The volume per atom, density, band gap and formation energy given here for 9 crystals that contain gallium were obtained by calculation, with r2SCAN as the method and VASP 6.6.1 as the code. The calculations say nothing about whether each of these crystals can be made, and a number of them exist only on paper.

```
crystal     structure  volume per atom (Å³)  density (g/cm³)  band gap (eV)  formation energy (eV/atom)
GaAuPd2      P4_2/mmc                15.467             12.9           0.00                     −0.4224
Ga3P2N           Imm2                16.906              4.7           0.69                     −0.4312
GaIr2Ge        P2_1/c                15.031             14.5           0.00                     −0.3634
Ga4InAg3S8       P4/m                21.086              4.8           0.51                     −0.5759
Al2Ga3Sb5        Imm2                29.162              5.0           0.93                     −0.2396
Al2GaB3N6        P31m                 8.350              4.0           4.56                     −0.9573
Al3Ga3AsP5         Cm                20.752              3.5           1.84                     −0.6162
GaInN2         Pmc2_1                13.400              6.6           0.84                     −0.3715
Ga3Ni2          P-3m1                13.560              8.0           0.00                     −0.4376
```

If the crystals that contain aluminium are taken separately, their 3 values of band gap average 2.44 eV, whereas the others average 0.34 eV. In general, a larger band gap goes along with a lower density in these crystals, with some exceptions. One exception is Al2Ga3Sb5 compared with Ga3P2N. Although the band gap of Al2Ga3Sb5 is larger, at 0.93 eV against 0.69 eV, its density of 5.0 g/cm³ is higher than the 4.7 g/cm³ of Ga3P2N.